## Crystals of three elements: minimum direct gaps

For 19 crystals of three elements, the minimum direct gaps given below were calculated at the HSE06 level using VASP. Prior to these calculations, all structures were relaxed using r2SCAN. The mean atomic mass requires no calculation beyond the formula and is given for reference.

| crystal | minimum direct gap (eV) | mean atomic mass (u) |
|---|---|---|
| Sn3PbTe4 (Pm-3m) | 0.25 | 134.2 |
| Al2AsP (P3m1) | 2.69 | 40.0 |
| InCuSe2 (I-42d) | 0.77 | 84.1 |
| LuAl3C3 (P6_3/mmc) | 2.03 | 41.7 |
| Sr3Te2Se (P-6m2) | 3.34 | 99.5 |
| AlGa3P4 (R3m) | 2.66 | 45.0 |
| Cd8Te7Se (Pmm2) | 1.38 | 117.0 |
| Cd3SeS2 (P-3m1) | 1.41 | 80.1 |
| CdHg3S4 (R3m) | 0.71 | 105.3 |
| AlAgS2 (P6_3/mmc) | 2.89 | 49.7 |
| MgSb2O6 (P-42_1m) | 1.76 | 40.4 |
| ScGaN2 (P3m1) | 3.43 | 35.7 |
| CdSiP2 (P-4m2) | 1.31 | 50.6 |
| ScOF (P2_1/c) | 6.51 | 26.7 |
| Na3ScF6 (P2_1/c) | 9.36 | 22.8 |
| AlIn7As8 (P-42m) | 0.66 | 89.4 |
| Y2Te2O (P-6m2) | 1.64 | 89.8 |
| Si3CO8 (P3) | 7.70 | 18.7 |
| VAlO4 (Cmcm) | 4.70 | 23.7 |

In terms of minimum direct gap, Na3ScF6 (9.36 eV) and Sn3PbTe4 (0.25 eV) mark the two ends of the range. The table shows minimum direct gap and mean atomic mass moving in opposite directions: where the minimum direct gap is larger, the mean atomic mass is mostly lower. The tendency does not hold for Sr3Te2Se compared with MgSb2O6. Although the minimum direct gap of Sr3Te2Se is larger, 3.34 eV as opposed to 1.76 eV, its mean atomic mass of 99.5 u is higher than the 40.4 u of MgSb2O6. Cd8Te7Se and AlIn7As8 also do not follow the trend. The minimum direct gap is larger for Cd8Te7Se (1.38 eV) than for AlIn7As8 (0.66 eV), while the mean atomic mass of Cd8Te7Se (117.0 u) is higher than that of AlIn7As8 (89.4 u). Of the crystals listed, 3 contain scandium. Their mean minimum direct gap is 6.43 eV, while that of the others is 2.24 eV.